# Crystals of three elements: formation energy and effective hole mass

The table lists the formation energy and effective hole mass of 6 crystals of three elements, calculated with PBE in CP2K. The mean atomic mass follows directly from the formula and was not calculated.

```
crystal  structure  formation energy (eV/atom)  mean atomic mass (u)  hole mass (mₑ)
NaAlO2    P4_12_12                       -2.57                 20.49           2.453
ScFeO3         R32                       -2.35                 29.76           1.606
ZnGe2O5       Cmcm                       -1.42                 36.33           1.333
TiAl2Ru      F-43m                       -0.56                 50.73           0.605
PbCO3         Pnma                       -1.38                 53.44           2.431
Zn4HgS5        R3m                       -0.65                 62.24           0.455
```

Crystals with a higher formation energy mostly have a higher mean atomic mass as well. This does not hold for TiAl2Ru and PbCO3. The formation energy of TiAl2Ru, -0.56 eV/atom, exceeds the -1.38 eV/atom of PbCO3, but the mean atomic mass of TiAl2Ru is lower: 50.73 u against 53.44 u. Range of the formation energy: from -2.57 eV/atom for NaAlO2 to -0.56 eV/atom for TiAl2Ru.